Maximum zone-centre phonon frequency without LO shift, elastic constant C33, mean nearest-neighbour distance and elastic constant C12 of crystals that contain tantalum

The table lists the maximum zone-centre phonon frequency without LO shift, elastic constant C33, mean nearest-neighbour distance and elastic constant C12 of 10 crystals that contain tantalum. All values were calculated with PBE in the unnamed code.

<table>
<tr><th>crystal</th><th>structure</th><th>max. phonon at Γ, no LO shift (cm⁻¹)</th><th>C33 (GPa)</th><th>mean nearest-neighbour distance (Å)</th><th>C12 (GPa)</th></tr>
<tr><td>Na2TaNbO6</td><td>P4/m</td><td>865.40</td><td>434.8</td><td>2.1040</td><td>67.71</td></tr>
<tr><td>Li2TaPO6</td><td>R3</td><td>901.83</td><td>335.5</td><td>1.8049</td><td>53.97</td></tr>
<tr><td>NaLiTa2O6</td><td>R32</td><td>902.60</td><td>264.2</td><td>2.0373</td><td>51.20</td></tr>
<tr><td>ZrTaN2</td><td>P-6m2</td><td>639.01</td><td>562.2</td><td>2.2323</td><td>173.61</td></tr>
<tr><td>TaNbAg2O6</td><td>P4/m</td><td>822.81</td><td>410.6</td><td>2.1155</td><td>127.39</td></tr>
<tr><td>Ta2Nb3N5</td><td>P-6m2</td><td>598.87</td><td>780.2</td><td>2.2330</td><td>199.58</td></tr>
<tr><td>TaC</td><td>P6_3mc</td><td>631.23</td><td>269.0</td><td>2.0881</td><td>181.55</td></tr>
<tr><td>TaWSe8</td><td>P422</td><td>219.46</td><td>137.2</td><td>2.6409</td><td>42.71</td></tr>
<tr><td>TiTa2NbC4</td><td>R3m</td><td>684.48</td><td>532.4</td><td>2.2144</td><td>147.32</td></tr>
<tr><td>TaSiC2</td><td>P3m1</td><td>834.84</td><td>417.5</td><td>1.9697</td><td>104.03</td></tr>
</table>

Crystals with a higher maximum zone-centre phonon frequency without LO shift tend to have a smaller mean nearest-neighbour distance. Not every crystal fits. TaNbAg2O6 has the higher maximum zone-centre phonon frequency without LO shift (822.81 cm⁻¹, against 631.23 cm⁻¹ for TaC) but the larger mean nearest-neighbour distance (2.1155 Å, against 2.0881 Å). The maximum zone-centre phonon frequency without LO shift ranges from 219.46 cm⁻¹ for TaWSe8 to 902.60 cm⁻¹ for NaLiTa2O6.